## Crystals that contain scandium: minimum direct gaps

For 16 crystals that contain scandium, the table gives the minimum direct gaps as obtained from LDA calculations carried out with GPAW 26.7.0. These calculations start from structures relaxed with PBEsol, not with the method used for the properties themselves. The mean atomic mass is simply obtained from the formula, whereas the other values come from the calculations.

```
crystal,structure,mean atomic mass (u),minimum direct gap (eV)
LuScInN3,I4mm,62.8,0.4
RbMg4ScAs4,P2/m,52.7,0.5
ScTaO4,P-4m2,48.3,2.9
ScInN2,R3m,46.9,1.4
Y3Sc2GaN6,Cm,42.5,0.8
Sc2InN3,P-3m1,41.1,2.0
Ca2ScTaO6,Pmm2,40.2,2.9
Sc3InO6,Cm,34.6,3.6
YScAlN3,P3m1,33.8,1.4
ScGaO3,R3c,32.5,3.9
ScAl2InO6,Imm2,31.0,2.4
YScAl2O6,Imm2,28.4,3.8
ScAl2GaO6,Cm,26.5,3.8
ScAlN2,Pmmn,25.0,0.8
ScPO4,I4_1/amd,23.3,4.9
LiScO2,I4_1/amd,21.0,3.8
```

Crystals with a higher mean atomic mass tend to have a smaller minimum direct gap, although the trend is not without exceptions. An exception is found in ScTaO4 and ScAlN2, where the crystal with the higher mean atomic mass, ScTaO4 (48.3 u against 25.0 u), has the larger minimum direct gap, 2.9 eV against 0.8 eV. The minimum direct gap ranges from 0.4 eV for LuScInN3 to 4.9 eV for ScPO4. The mean minimum direct gap is 3.6 eV for the 9 crystals that contain oxygen and 1.0 eV for all other crystals in the table.